## Band gap and effective electron mass calculated for crystals of space group Pm

The band gap and effective electron mass shown here were obtained from GLLB-SC calculations in GPAW for 7 crystals of space group Pm. For the geometry, structures that had previously been relaxed with r2SCAN+rVV10 were used.

```
crystal,band gap (eV),electron mass (mₑ)
Ge4Te3S,0.3,0.186
Ge2Sn2Te3Se,0.7,0.211
Sn4Te2SeS,0.9,0.251
Ge3SnTeSe3,1.0,0.465
GeSnSeS,1.1,0.468
Sn4Se3S,1.1,0.238
Ge3PbSe4,1.3,0.472
```

The largest band gap in the table was found for Ge3PbSe4, at 1.3 eV, while the smallest band gap was that of Ge4Te3S, at 0.3 eV. I found that a larger band gap usually went together with a larger effective electron mass. This did not hold for Sn4Se3S and Ge3SnTeSe3. The band gap of Sn4Se3S was larger, 1.1 eV against 1.0 eV, yet its effective electron mass was smaller, 0.238 mₑ against 0.465 mₑ. For the 4 crystals that contain tellurium, the mean band gap came to 0.7 eV, compared with 1.2 eV for all the others.